**Calculated change in volume per atom and gap between filled and empty levels of point defects in crystals that contain oxygen**

Calculated values of the change in volume per atom and gap between filled and empty levels for 11 point defects in crystals that contain oxygen are summarized below. The calculations used PBEsol as implemented in the unnamed code.

<table>
<tr><th>crystal</th><th>crystal structure</th><th>defect</th><th>change in volume (%)</th><th>gap between filled and empty levels (eV)</th></tr>
<tr><td>Na3AgO2</td><td>Ibam</td><td>Mg-doped, cell of 24 atoms</td><td>0.21</td><td>0.000</td></tr>
<tr><td>Zr3GeO8</td><td>Cmmm</td><td>Sb-doped, cell of 48 atoms</td><td>0.19</td><td>0.000</td></tr>
<tr><td>Y3BiO3</td><td>C2/m</td><td>P-doped, cell of 28 atoms</td><td>3.82</td><td>0.000</td></tr>
<tr><td>Sr3V2O8</td><td>R-3m</td><td>Sc-doped, cell of 52 atoms</td><td>-1.24</td><td>0.000</td></tr>
<tr><td>Mg3Nb6O11</td><td>P-3m1</td><td>Ta-doped, cell of 40 atoms</td><td>0.02</td><td>0.122</td></tr>
<tr><td>HfO2</td><td>P2_1/c</td><td>As-doped, cell of 24 atoms</td><td>2.89</td><td>0.453</td></tr>
<tr><td>Al2O3</td><td>R-3c</td><td>Co-doped, cell of 70 atoms</td><td>-0.05</td><td>1.818</td></tr>
<tr><td>BiVO4</td><td>I4_1/a</td><td>As-doped, cell of 24 atoms</td><td>0.13</td><td>2.037</td></tr>
<tr><td>LiO</td><td>P6_3/mmc</td><td>Na-doped, cell of 72 atoms</td><td>1.71</td><td>2.184</td></tr>
<tr><td>Nb2O5</td><td>C2/c</td><td>5% V</td><td>-0.73</td><td>2.231</td></tr>
<tr><td>ZrO2</td><td>P4_2/nmc</td><td>Sn-doped, cell of 48 atoms</td><td>0.30</td><td>4.035</td></tr>
</table>

The change in volume per atom ranges from -1.24 % for Sc-doped Sr3V2O8 to 3.82 % for P-doped Y3BiO3. The change in volume per atom does not follow the gap between filled and empty levels in any evident way here.